## Summary of computed volume per atom and longitudinal speed of sound for crystals that contain sulfur

Listed below are the volume per atom and longitudinal speed of sound of 7 crystals that contain sulfur, each computed at the r2SCAN+D4 level with the unnamed plane-wave code.

```
crystal         volume per atom (Å³)  longitudinal speed of sound (km/s)
K3SI (R3)                       42.6                               3.003
InAgS2 (R-3m)                   19.7                               4.330
AlGaS3 (R3c)                    17.5                               6.790
MgHg3S4 (P3m1)                  24.9                               3.583
Na3SI (Pm-3m)                   29.2                               3.861
Li3SI (R3)                      21.0                               4.207
NaInS2 (R-3m)                   20.7                               4.986
```

The longitudinal speed of sound tended to be lower where the volume per atom was larger, with some exceptions. An exception was Na3SI, whose volume per atom of 29.2 Å³ exceeded the 24.9 Å³ of MgHg3S4, while its longitudinal speed of sound of 3.861 km/s was higher than the 3.583 km/s of MgHg3S4. Among these crystals, the longitudinal speed of sound reached its maximum of 6.790 km/s for AlGaS3 and its minimum of 3.003 km/s for K3SI. Averaged over the 3 crystals that contain iodine, the longitudinal speed of sound was 3.690 km/s, whereas the average over the rest was 4.922 km/s.